**Results for crystals of space group R3m that contain carbon: mean nearest-neighbour distance, density, formation energy and Fermi velocity**

Calculations with r2SCAN+SOC in the unnamed code gave the mean nearest-neighbour distance, density, formation energy and Fermi velocity of 12 crystals of space group R3m that contain carbon. These values are collected in the table.

```
crystal  mean nearest-neighbour distance (Å)  density (g/cm³)  formation energy (eV/atom)  mean Fermi velocity (×10⁵ m/s)
TaNbCN                                 2.186             11.3                       -0.95                           8.075
HfTaCN                                 2.227             14.0                       -1.26                           7.723
ZrTaCN                                 2.232             10.6                       -1.26                           7.531
TaMoCN                                 2.134             11.6                       -0.54                           5.740
Ta2GaC                                 2.331             13.0                       -0.61                           5.228
Nb2GaC                                 2.343              7.7                       -0.63                           4.939
GaMo2C                                 2.269              8.6                       -0.15                           4.745
TaMoC2                                 2.037              9.4                        0.08                           3.817
VMoC2                                  1.967              5.9                        0.16                           3.461
V2GaC                                  2.178              6.5                       -0.60                           3.251
MoGeC2                                 1.991              6.4                        0.54                           3.236
MoSiC2                                 1.929              5.3                        0.22                           3.139
```

The formation energy tends to fall as the mean nearest-neighbour distance rises. It is mostly lower where the mean nearest-neighbour distance is larger. Ta2GaC is an exception. Its mean nearest-neighbour distance is larger than that of HfTaCN, 2.331 Å against 2.227 Å. Yet its formation energy is higher, -0.61 eV/atom against -1.26 eV/atom. The mean nearest-neighbour distance ranges from 1.929 Å for MoSiC2 to 2.343 Å for Nb2GaC. The series V2GaC 2.178 Å, Nb2GaC 2.343 Å, Ta2GaC 2.331 Å replaces one element by the next one down its group. The mean nearest-neighbour distance does not follow one direction.